Films that contain aluminium: work function, maximum atomic spin moment and density of states near the Fermi level

For 9 films that contain aluminium, the table gives the work function, maximum atomic spin moment and density of states near the Fermi level that VASP 6.6.1 yields at the LDA level. The crystal structures stem from an earlier PBEsol relaxation.

| crystal | crystal structure | film | work function (eV) | max. spin moment of an atom (μB) | DOS within 0.2 eV of the Fermi level (states/eV per atom) |
|---|---|---|---|---|---|
| AlNi3(311) | Cu3Au type | 6.4 Å | 4.816 | 0.3 | 1.18 |
| AlFe(110) | CsCl type | 4.0 Å | 4.605 | 1.9 | 1.09 |
| Al2CoRu(110) | P4/mmm | 6.2 Å | 5.052 | 0.4 | 1.06 |
| AlCoPt(100) | I4mm | 5.5 Å | 4.830 | 1.6 | 1.06 |
| Al2Co(11-20) | CdI2 type | 4.1 Å | 4.417 | 1.2 | 1.00 |
| AlCoCu(110) | half-Heusler | 7.7 Å | 4.720 | 1.6 | 0.95 |
| TaMn2Al(110) | Heusler | 4.2 Å | 4.722 | 1.7 | 0.89 |
| Al3Fe4(001) | – | 10 Å, Al at the surface | 3.875 | 1.9 | 0.84 |
| Al2CoAg(110) | P4/mmm | 6.0 Å | 4.966 | 0.2 | 0.77 |

The work function barely separates AlNi3(311) (4.816 eV) from AlCoPt(100) (4.830 eV), yet their maximum atomic spin moment differs clearly, at 0.3 μB and 1.6 μB. A larger work function tends to go with a smaller maximum atomic spin moment in this set. TaMn2Al(110) and Al2Co(11-20) run against this tendency: TaMn2Al(110) has the larger work function of the two (4.722 eV against 4.417 eV), yet its maximum atomic spin moment, 1.7 μB, is larger than that of Al2Co(11-20), 1.2 μB.